# Crystals of space group Cm and their computed longitudinal speed of sound, minimum optical phonon frequency and shear modulus

For 13 crystals of space group Cm I ran PET-OMat-S calculations in UPET. The table shows the resulting longitudinal speed of sound, minimum optical phonon frequency and shear modulus.

```json
[
  {"crystal": "Zn3HgTe2SeS", "longitudinal speed of sound (km/s)": 3.548, "min. optical phonon at Γ (cm⁻¹)": 22.68, "shear modulus (GPa)": 20.76},
  {"crystal": "AlGa5Bi6", "longitudinal speed of sound (km/s)": 3.039, "min. optical phonon at Γ (cm⁻¹)": 26.98, "shear modulus (GPa)": 19.07},
  {"crystal": "Zn2Cd3HgS6", "longitudinal speed of sound (km/s)": 4.120, "min. optical phonon at Γ (cm⁻¹)": 28.19, "shear modulus (GPa)": 20.61},
  {"crystal": "GaCuHg2Se3S", "longitudinal speed of sound (km/s)": 3.453, "min. optical phonon at Γ (cm⁻¹)": 31.41, "shear modulus (GPa)": 19.93},
  {"crystal": "Li4SiGeTe6", "longitudinal speed of sound (km/s)": 3.003, "min. optical phonon at Γ (cm⁻¹)": 31.68, "shear modulus (GPa)": 10.65},
  {"crystal": "Ga3In2Sb3As2", "longitudinal speed of sound (km/s)": 3.841, "min. optical phonon at Γ (cm⁻¹)": 37.83, "shear modulus (GPa)": 25.51},
  {"crystal": "Li2Pd7Pt7", "longitudinal speed of sound (km/s)": 4.116, "min. optical phonon at Γ (cm⁻¹)": 52.12, "shear modulus (GPa)": 58.20},
  {"crystal": "AlIn2As2P", "longitudinal speed of sound (km/s)": 4.632, "min. optical phonon at Γ (cm⁻¹)": 59.53, "shear modulus (GPa)": 31.22},
  {"crystal": "Mg3Zn2Se2S3", "longitudinal speed of sound (km/s)": 5.061, "min. optical phonon at Γ (cm⁻¹)": 62.44, "shear modulus (GPa)": 21.53},
  {"crystal": "CoNi2PdSi8", "longitudinal speed of sound (km/s)": 6.171, "min. optical phonon at Γ (cm⁻¹)": 80.53, "shear modulus (GPa)": 36.25},
  {"crystal": "ScAlIn2N4", "longitudinal speed of sound (km/s)": 6.458, "min. optical phonon at Γ (cm⁻¹)": 93.78, "shear modulus (GPa)": 60.63},
  {"crystal": "NiCu2Pt", "longitudinal speed of sound (km/s)": 4.576, "min. optical phonon at Γ (cm⁻¹)": 102.90, "shear modulus (GPa)": 62.22},
  {"crystal": "ScGa5N6", "longitudinal speed of sound (km/s)": 7.123, "min. optical phonon at Γ (cm⁻¹)": 129.28, "shear modulus (GPa)": 86.66}
]
```

ScGa5N6 has the highest minimum optical phonon frequency in the table at 129.28 cm⁻¹, and Zn3HgTe2SeS has the lowest minimum optical phonon frequency at 22.68 cm⁻¹. In general, the shear modulus and the minimum optical phonon frequency go up together here. Where the shear modulus is higher, the minimum optical phonon frequency tends to be higher too.

It doesn't hold for every pair. For Zn3HgTe2SeS I get a shear modulus of 20.76 GPa and a minimum optical phonon frequency of 22.68 cm⁻¹, for Li4SiGeTe6 a shear modulus of 10.65 GPa and a minimum optical phonon frequency of 31.68 cm⁻¹, so Zn3HgTe2SeS has the higher shear modulus but its minimum optical phonon frequency is lower. The 3 crystals that contain mercury have a mean minimum optical phonon frequency of 27.43 cm⁻¹, the others one of 67.71 cm⁻¹.